Using GPAW with GLLB-SC, we computed the effective electron mass and band gap of 8 crystals that contain tellurium. The results are listed in the table. For the geometry, structures that had previously been relaxed with r2SCAN+rVV10 were used.

```
crystal	structure	electron mass (mₑ)	band gap (eV)
W4TeS7	R3m	0.60	1.6
MoTe2	P6_3/mmc	0.53	1.2
IrTe6Br3	R-3c	0.39	1.7
Ge2TeSe	P2_1/m	0.25	1.0
B2Te3	R-3c	0.24	0.8
Ge2Sn2Te3Se	Pm	0.21	0.7
GeBi3SbTe7	P3m1	0.15	0.9
GeBiSbTe4	C2/m	0.12	0.8
```

I found that a larger effective electron mass usually went together with a larger band gap. B2Te3 and GeBi3SbTe7 went against this. With 0.24 mₑ, B2Te3 had a larger effective electron mass than GeBi3SbTe7, which had 0.15 mₑ. Even so, the band gap of B2Te3, 0.8 eV, was smaller than that of GeBi3SbTe7, 0.9 eV. Averaged over the 4 crystals that contain germanium, the band gap was 0.8 eV. For the other crystals it was 1.3 eV.